## Volume per atom, minimum optical phonon frequency, maximum zone-centre phonon frequency without LO shift and density of states near the Fermi level of crystals of two elements

Calculated volume per atom, minimum optical phonon frequency, maximum zone-centre phonon frequency without LO shift and density of states near the Fermi level are tabulated for 6 crystals of two elements. Calculations were done with AM05 in SIESTA.

```
crystal	structure	volume per atom (Å³)	min. optical phonon at Γ (cm⁻¹)	max. phonon at Γ, no LO shift (cm⁻¹)	DOS within 0.2 eV of the Fermi level (states/eV per atom)
NbAl3	I4/mmm	15.6	176.2	374	0.134
AlAu2	I4/mmm	16.3	100.4	219	0.230
ZnGa4	P4/nbm	17.7	40.0	212	0.348
Al2Pt	antifluorite	17.2	242.1	305	0.390
In2Ni	antifluorite	19.2	141.7	177	0.452
LaIn3	Cu3Au type	26.3	71.5	141	0.517
```

- LaIn3 has the largest volume per atom in the table, at 26.3 Å³. NbAl3 has the smallest, at 15.6 Å³.
- A higher maximum zone-centre phonon frequency without LO shift mostly goes with a smaller volume per atom here.
- Compare Al2Pt (maximum zone-centre phonon frequency without LO shift 305 cm⁻¹, volume per atom 17.2 Å³) with AlAu2 (maximum zone-centre phonon frequency without LO shift 219 cm⁻¹, volume per atom 16.3 Å³). Al2Pt has the higher maximum zone-centre phonon frequency without LO shift, yet the larger volume per atom.